Computed values for crystals of three elements: Young's modulus and minimum optical phonon frequency

The following table contains the Young's modulus and minimum optical phonon frequency of 15 crystals of three elements. None of the values are measured. They were obtained from calculations with MACE-MPA-0 in MACE.

```json
[
  {"crystal": "Al3FeCo4", "structure": "P4/mmm", "Young's modulus (GPa)": 268, "min. optical phonon at Γ (cm⁻¹)": 166.19},
  {"crystal": "AlFeMo", "structure": "I4mm", "Young's modulus (GPa)": 209, "min. optical phonon at Γ (cm⁻¹)": 145.16},
  {"crystal": "NbV3C4", "structure": "P4/mmm", "Young's modulus (GPa)": 466, "min. optical phonon at Γ (cm⁻¹)": 138.40},
  {"crystal": "Zr2HfN3", "structure": "I4/mmm", "Young's modulus (GPa)": 329, "min. optical phonon at Γ (cm⁻¹)": 106.62},
  {"crystal": "ScInN2", "structure": "Pmn2_1", "Young's modulus (GPa)": 116, "min. optical phonon at Γ (cm⁻¹)": 93.69},
  {"crystal": "NbAl5Ir2", "structure": "I4/mmm", "Young's modulus (GPa)": 229, "min. optical phonon at Γ (cm⁻¹)": 93.14},
  {"crystal": "NbRu3O8", "structure": "Cmmm", "Young's modulus (GPa)": 163, "min. optical phonon at Γ (cm⁻¹)": 89.26},
  {"crystal": "Al4AsP3", "structure": "R3m", "Young's modulus (GPa)": 109, "min. optical phonon at Γ (cm⁻¹)": 73.47},
  {"crystal": "NiIrGe", "structure": "Amm2", "Young's modulus (GPa)": 139, "min. optical phonon at Γ (cm⁻¹)": 67.02},
  {"crystal": "TiTa3O8", "structure": "P2/m", "Young's modulus (GPa)": 203, "min. optical phonon at Γ (cm⁻¹)": 60.40},
  {"crystal": "Fe6Pd5Pt", "structure": "P4/mmm", "Young's modulus (GPa)": 198, "min. optical phonon at Γ (cm⁻¹)": 41.50},
  {"crystal": "InCu2Sb", "structure": "Pmma", "Young's modulus (GPa)": 63, "min. optical phonon at Γ (cm⁻¹)": 31.91},
  {"crystal": "Au4TeSe5", "structure": "I4/m", "Young's modulus (GPa)": 66, "min. optical phonon at Γ (cm⁻¹)": 26.25},
  {"crystal": "AlInO3", "structure": "cubic perovskite", "Young's modulus (GPa)": 195, "min. optical phonon at Γ (cm⁻¹)": -165.98},
  {"crystal": "LiCdH2", "structure": "P4/mmm", "Young's modulus (GPa)": 38, "min. optical phonon at Γ (cm⁻¹)": -329.91}
]
```

The Young's modulus and the minimum optical phonon frequency tend to rise together: most crystals with a higher Young's modulus also have a higher minimum optical phonon frequency. The comparison of TiTa3O8 with ScInN2 runs against this pattern. Although TiTa3O8 has a higher Young's modulus (203 GPa versus 116 GPa), its minimum optical phonon frequency of 60.40 cm⁻¹ is lower than that of ScInN2 (93.69 cm⁻¹). The same kind of departure appears when AlInO3 is compared with Al4AsP3. At 195 GPa, the Young's modulus of AlInO3 is higher than that of Al4AsP3, which is 109 GPa, but the minimum optical phonon frequency of AlInO3, at −165.98 cm⁻¹, is lower than the value of 73.47 cm⁻¹ for Al4AsP3. By convention, the table gives imaginary phonon frequencies as negative values. When a structure has an imaginary frequency, it is not stable in that form.